## Calculated formation energy, volume per atom and density of crystals that contain titanium

For 9 crystals that contain titanium, the table gives the formation energy, volume per atom and density as PBE calculations in VASP yield them. The mean atomic mass does not come from the calculations but follows directly from the formula.

```
crystal            formation energy (eV/atom)  mean atomic mass (u)  volume per atom (Å³)  density (g/cm³)
TiNbVN3 (C2/m)                          −1.25                    39                  9.75            6.636
TiAl2PbO6 (P-3m1)                       −2.36                    41                 11.58            5.806
KTi2BiO6 (Amm2)                         −2.45                    44                 12.79            5.712
HfTi3S7O (Amm2)                         −1.41                    47                 19.59            3.973
TiTa2Al9 (Fmmm)                         −0.35                    54                 15.94            5.665
TiRuSi (Pnma)                           −0.81                    59                 14.57            6.724
TiTa3NbC5 (R3m)                         −0.71                    74                 11.04           11.181
HfTi3 (Imm2)                             0.03                    81                 18.67            7.163
HfTiW4 (F-43m)                          −0.07                   160                 17.93           14.842
```

The density and the mean atomic mass mostly rise together in this table. One exception involves TiNbVN3 and HfTi3S7O. Although TiNbVN3 has the higher density, with 6.636 g/cm³ against 3.973 g/cm³, its mean atomic mass of 39 u is lower than that of HfTi3S7O, 47 u. HfTi3S7O has heavier atoms than TiNbVN3 and is still the less dense crystal. Each atom occupies 19.59 Å³ on average, compared with 9.75 Å³, and this accounts for the difference. A mean density of 5.164 g/cm³ characterizes the 3 crystals that contain oxygen, while the remaining crystals average 8.702 g/cm³.